**Table of elastic constant C11, elastic constant C13, density and volume per atom for crystals of space group P-3m1 that contain tin**

In UPET, we ran PET-OMat-S calculations on 16 crystals of space group P-3m1 that contain tin. The table holds the resulting elastic constant C11, elastic constant C13, density and volume per atom.

```
crystal      C11 (GPa)  C13 (GPa)  density (g/cm³)  volume per atom (Å³)
CoCu5Sn6         111.4         52            7.961                18.928
CuAg3Sn4          65.4         42            7.776                23.009
Sn3TeSe2          73.8         35            6.048                29.365
Ti3Fe6Sn2C       238.9        108            7.953                12.668
PdPt2Sn6          90.1         86            9.520                23.428
In2Au9Sn          89.7         97           15.262                19.231
InPdSn2           63.8         39            7.644                24.908
Sn2PbSe2S         78.0         40            6.384                27.510
Hf3Fe6Sn2C       125.3         93           11.161                13.886
Ni6Cu2PdSn3      239.0         91            9.583                13.600
Ag5AuSn6          58.5         42            8.286                24.193
Ni3Au5Sn8        106.5         63           10.415                21.033
CoCuSn2          135.0         65            8.256                18.097
MnCo2RuSn2       273.6        109            9.576                14.776
Mn4Sn2CN         222.9         74            7.982                12.565
SnPb2S3           88.2         43            6.612                26.341
```

The elastic constant C11 ranges from 58.5 GPa for Ag5AuSn6 to 273.6 GPa for MnCo2RuSn2. The volume per atom and the elastic constant C11 tend to move in opposite directions in this table, although not every pair of crystals follows the pattern. Sn3TeSe2 and Ag5AuSn6 go against this tendency. The volume per atom is 29.365 Å³ for Sn3TeSe2 and 24.193 Å³ for Ag5AuSn6, so it is larger for Sn3TeSe2, but the elastic constant C11 of Sn3TeSe2 is higher: 73.8 GPa compared with 58.5 GPa. The 3 crystals that contain carbon have a mean elastic constant C11 of 195.7 GPa, the others one of 113.3 GPa.

Calculations of this kind do not tell us whether all of these crystals can be made. Some of them exist only on paper.